### Table of substitution energy and change in volume per atom for tellurium-doped crystals

The following table reports calculated substitution energy and change in volume per atom for 10 tellurium-doped crystals. The calculations were made with SevenNet-l3i5, and SevenNet 0.13.0 was used throughout.

| crystal | crystal structure | defect | substitution energy (eV) | change in volume (%) |
|---|---|---|---|---|
| AlGaSbAs | Pmm2 | Te-doped, −3% biaxial strain in the (001) plane, cell of 32 atoms | −0.4 | 0.01 |
| GaCdSbSe | R3m | Te-doped, cell of 52 atoms | −0.3 | 0.35 |
| Pb2SeS | R-3m | Te-doped, cell of 28 atoms | 0.4 | 1.24 |
| Al3In2SbAs4 | R3m | Te-doped, cell of 30 atoms | 0.2 | 1.47 |
| PdSe2 | Pa-3 | Te-doped, cell of 24 atoms | 0.0 | 1.62 |
| CsMn2P2 | I4/mmm | Te-doped, cell of 25 atoms | 0.7 | 1.94 |
| MgZn2Cd2S5 | R3m | Te-doped, cell of 40 atoms | 1.5 | 2.04 |
| CuInS2 | I-42d | Te-doped, cell of 32 atoms | 0.7 | 2.26 |
| MgGeP2 | I-42d | Te-doped, cell of 32 atoms | 0.0 | 2.34 |
| BaSrCa2N2Cl2 | R3m | Te-doped, cell of 32 atoms | 2.3 | 2.98 |

The substitution energy generally increases with the change in volume per atom. Where the change in volume per atom is larger, the substitution energy is for the most part higher too. Compare Te-doped MgGeP2 and Te-doped CsMn2P2: the change in volume per atom is larger for Te-doped MgGeP2 (2.34 % against 1.94 %), whereas the substitution energy of Te-doped MgGeP2 is lower (0.0 eV against 0.7 eV). This does not follow the tendency. A mean substitution energy of −0.2 eV is found for the 3 crystals that contain antimony, and one of 0.8 eV for all other crystals in the table. The substitution energy ranges from −0.4 eV for Te-doped AlGaSbAs to 2.3 eV for Te-doped BaSrCa2N2Cl2.

Each defect is taken to be neutral. In computing its energy, atoms are exchanged with the pure elements.